We calculated the outward shift of the neighbours, maximum shift of a host atom and maximum gap near the Fermi level for 15 point defects in crystals that contain indium and collected the results in the table below. The method was PBE, and the program was VASP.

| crystal | crystal structure | defect | mean outward shift of neighbours (Å) | max. shift of a host atom (Å) | max. gap near the Fermi level (eV) |
|---|---|---|---|---|---|
| Al3GaIn2N6 | P3m1 | In-on-Al antisite (site 2 of 3), cell of 36 atoms | 0.21 | 0.233 | 0.80 |
| Sc2Al3In3N8 | Cm | In-on-Al antisite (site 3 of 3), cell of 32 atoms | 0.20 | 0.215 | 1.52 |
| AlGaInN3 | Cm | In-on-Ga antisite (site 1 of 2), cell of 36 atoms | 0.15 | 0.160 | 1.18 |
| Ga4InP5 | Imm2 | In-on-Ga antisite (site 2 of 2), cell of 30 atoms | 0.14 | 0.143 | 1.21 |
| Ga5InN6 | Pm | In-on-Ga antisite (site 3 of 5), cell of 24 atoms | 0.13 | 0.164 | 0.83 |
| Sc3In2N5 | R-3m | In vacancy, cell of 29 atoms | 0.12 | 0.132 | 1.61 |
| Sc3InN4 | Pmmm | N vacancy (site 3 of 3), cell of 31 atoms | 0.03 | 0.152 | 0.45 |
| Sc2Al3InN6 | Amm2 | N vacancy (site 5 of 6), cell of 23 atoms | 0.00 | 0.674 | 0.77 |
| In2CdS4 | spinel | Cd vacancy, cell of 27 atoms | 0.00 | 0.042 | 1.07 |
| Al4GaInN6 | Cm | N vacancy (site 3 of 6), cell of 35 atoms | −0.02 | 0.073 | 2.21 |
| ScInCu2O4 | P-3m1 | Sc-on-In antisite, −1% biaxial strain in the (0001) plane, cell of 32 atoms | −0.05 | 0.052 | 1.02 |
| Al3InSb4 | P-43m | Al-on-In antisite, cell of 32 atoms | −0.12 | 0.125 | 0.81 |
| AlIn3O6 | R3 | Al-on-In antisite (site 1 of 3), cell of 40 atoms | −0.18 | 0.250 | 1.57 |
| AlIn4As5 | Cm | As vacancy (site 1 of 5), cell of 29 atoms | −0.18 | 0.620 | 0.49 |
| AlGa3In4N8 | P-4 | Al-on-In antisite (site 1 of 3), cell of 32 atoms | −0.22 | 0.218 | 0.62 |

We also compared the maximum gap near the Fermi level with the outward shift of the neighbours, but in this table the two showed no clear relation. We compared the In-on-Al antisite in Al3GaIn2N6 and the Al-on-In antisite in Al3InSb4, which had nearly the same maximum gap near the Fermi level: 0.80 eV and 0.81 eV. Their outward shift of the neighbours came out clearly different, at 0.21 Å and −0.12 Å. The largest outward shift of the neighbours in the table belonged to the In-on-Al antisite in Al3GaIn2N6, with 0.21 Å, and the smallest to the Al-on-In antisite in AlGa3In4N8, with −0.22 Å. Among the crystals, 9 contain nitrogen. Their mean outward shift of the neighbours was 0.07 Å, while the others had a mean outward shift of the neighbours of −0.07 Å.